**Table of defect formation energy and gap between filled and empty levels for tellurium vacancies**

The table below holds the defect formation energy and gap between filled and empty levels of 7 tellurium vacancies. All values were calculated with PBE+D3(BJ) in SIESTA 5.4.2.

| crystal | crystal structure | defect | defect formation energy (eV) | gap between filled and empty levels (eV) |
|---|---|---|---|---|
| GaIn3Te2Se2 | P3m1 | Te vacancy (next to 3 Ga), cell of 31 atoms | 2.60 | 0.13 |
| Sb4Te3Se3 | Pm | Te vacancy (site 1 of 6), cell of 39 atoms | 1.40 | 0.34 |
| BiSb3Te6 | R3m | Te vacancy (site 5 of 6), cell of 29 atoms | 1.59 | 0.11 |
| Sb2Te2Se | R-3m | Te vacancy, cell of 34 atoms | 1.69 | 0.17 |
| Sb4Te5Se | R-3m | Te vacancy (site 1 of 3), cell of 29 atoms | 1.72 | 0.16 |
| GaInTe2 | P-6m2 | Te vacancy (next to 3 Ga), cell of 31 atoms | 2.29 | 0.52 |
| Ga2TeSe | Cm | Te vacancy (site 1 of 3), cell of 35 atoms | 2.01 | 0.70 |

The values of gap between filled and empty levels and defect formation energy in the table appear unrelated. At the extremes of gap between filled and empty levels stand the Te vacancy in Ga2TeSe with 0.70 eV and the Te vacancy in BiSb3Te6 with 0.11 eV. Among the crystals, 3 contain gallium. Their mean gap between filled and empty levels is 0.45 eV, that of the others 0.20 eV. Each defect is neutral, and its energy refers to exchange of atoms with the pure elements.